# Degree of spin polarisation near the Fermi level, density of states near the Fermi level and net spin moment per atom of crystals that contain vanadium

Here are 14 crystals that contain vanadium with their degree of spin polarisation near the Fermi level, density of states near the Fermi level and net spin moment per atom. The values were calculated with PBEsol, using FLEUR. For the crystal structures, a relaxation with another method, r2SCAN, was done first. The mean atomic mass column did not need any calculation, since it comes straight from the chemical formula.

<table>
<tr><th>crystal</th><th>mean atomic mass (u)</th><th>degree of spin polarisation (%)</th><th>DOS within 0.2 eV of the Fermi level (states/eV per atom)</th><th>net moment per atom (μB)</th></tr>
<tr><td>VO2 (rutile)</td><td>27.6</td><td>89.9</td><td>0.5</td><td>0.332</td></tr>
<tr><td>VO2 (P4_2/mnm)</td><td>27.6</td><td>89.3</td><td>0.5</td><td>0.331</td></tr>
<tr><td>HfNbV2N4 (P4/mmm)</td><td>53.7</td><td>38.0</td><td>0.7</td><td>0.248</td></tr>
<tr><td>VAu (P4/nmm)</td><td>124.0</td><td>12.0</td><td>1.1</td><td>0.267</td></tr>
<tr><td>Cs2NaVCl6 (Fm-3m)</td><td>55.2</td><td>100.0</td><td>0.8</td><td>0.200</td></tr>
<tr><td>Sr2VO4 (I4/mmm)</td><td>41.5</td><td>83.9</td><td>0.3</td><td>0.115</td></tr>
<tr><td>VPt4Ge (P-6m2)</td><td>150.6</td><td>30.4</td><td>1.0</td><td>0.194</td></tr>
<tr><td>VAg8 (I4/mmm)</td><td>101.5</td><td>49.0</td><td>0.7</td><td>0.380</td></tr>
<tr><td>MgVN2 (P3m1)</td><td>25.8</td><td>99.5</td><td>0.4</td><td>0.250</td></tr>
<tr><td>VPb2O4 (I4/mmm)</td><td>75.6</td><td>86.0</td><td>0.3</td><td>0.134</td></tr>
<tr><td>VRh2Sn (I4/mmm)</td><td>93.9</td><td>63.4</td><td>0.9</td><td>0.331</td></tr>
<tr><td>VCu8 (I4/mmm)</td><td>62.1</td><td>37.9</td><td>0.7</td><td>0.278</td></tr>
<tr><td>NbVO4 (Cmmm)</td><td>34.6</td><td>92.0</td><td>0.7</td><td>0.330</td></tr>
<tr><td>Hf3V2N5 (Immm)</td><td>70.7</td><td>32.1</td><td>0.5</td><td>0.299</td></tr>
</table>

As a rough guide, the crystals whose degree of spin polarisation near the Fermi level is higher are mostly the ones whose mean atomic mass is lower. The tendency does not hold for Cs2NaVCl6 and VO2 (P4_2/mnm). Although Cs2NaVCl6 has a higher degree of spin polarisation near the Fermi level (100.0 % against 89.3 %), its mean atomic mass (55.2 u) is higher than that of VO2 (P4_2/mnm) (27.6 u).

Among the 5 crystals that contain oxygen, the degree of spin polarisation near the Fermi level averages 88.2 %, while the other crystals average 51.4 %. The degree of spin polarisation near the Fermi level is highest for Cs2NaVCl6 (100.0 %) and lowest for VAu (12.0 %).